Values of net spin moment per atom and density of states near the Fermi level are given for 15 crystals of two elements. They were obtained from WC calculations run in FLEUR. Crystal structures were relaxed beforehand with LDA. The mean atomic mass is fixed by the formula and does not depend on the calculations.

| crystal | structure | net moment per atom (μB) | DOS within 0.2 eV of the Fermi level (states/eV per atom) | mean atomic mass (u) |
|---|---|---|---|---|
| PtRu7 | P4/mmm | 0.00 | 1.99 | 113 |
| MnRh | P4/mmm | 0.57 | 1.00 | 79 |
| TmZn | CsCl type | 0.64 | 3.56 | 117 |
| CoRh | Cmmm | 1.15 | 1.58 | 81 |
| FeNi | R-3m | 1.44 | 1.06 | 57 |
| FeRh | Cmmm | 1.59 | 1.33 | 79 |
| MnFe3 | R-3m | 1.68 | 1.17 | 56 |
| Fe7Ni | C2/m | 1.90 | 1.08 | 56 |
| Fe3Rh | R-3m | 2.06 | 0.93 | 68 |
| Fe3Pd | R-3m | 2.08 | 0.77 | 68 |
| Fe7Co | Im-3m | 2.09 | 0.89 | 56 |
| Fe3Pt | R-3m | 2.10 | 0.77 | 91 |
| Fe7Pd | Im-3m | 2.11 | 1.05 | 62 |
| Fe7Pt | Im-3m | 2.19 | 0.90 | 73 |
| GdRu2 | cubic Laves | 2.24 | 1.01 | 120 |

The table shows a broad inverse relation between net spin moment per atom and density of states near the Fermi level: a larger net spin moment per atom usually accompanies a lower density of states near the Fermi level. Counter to this, MnFe3 combines a larger net spin moment per atom than MnRh (1.68 μB against 0.57 μB) with a higher density of states near the Fermi level (1.17 states/eV per atom against 1.00 states/eV per atom). Within the table, the 10 crystals that contain iron show a mean density of states near the Fermi level of 0.99 states/eV per atom, compared with 1.83 states/eV per atom for those that do not.